## Results for crystals of space group P-4m2 that contain sulfur: density, lattice parameter c and minimum optical phonon frequency

We computed the density, lattice parameter c and minimum optical phonon frequency of 6 crystals of space group P-4m2 that contain sulfur at the PBE level in CP2K, and the table gathers the values.

\begin{tabular}{lrrr}
\hline
crystal & density (g/cm³) & c (Å) & min. optical phonon at Γ (cm⁻¹) \\
\hline
LuTaS4 & 6.493 & 6.548 & -121.1 \\
CdHgS2 & 5.860 & 5.962 & 35.9 \\
ZrHfS4 & 5.324 & 6.414 & -65.4 \\
Zn2TeS & 4.857 & 5.806 & 66.7 \\
CuInS2 & 4.579 & 5.561 & -89.2 \\
CdZnS2 & 4.341 & 5.767 & -74.9 \\
\hline
\end{tabular}

The minimum optical phonon frequency and the density vary largely independently of each other across the table. The minimum optical phonon frequency is highest for Zn2TeS (66.7 cm⁻¹) and lowest for LuTaS4 (-121.1 cm⁻¹).

Negative entries in the phonon table denote imaginary frequencies, which indicate that the structure is not stable in this form.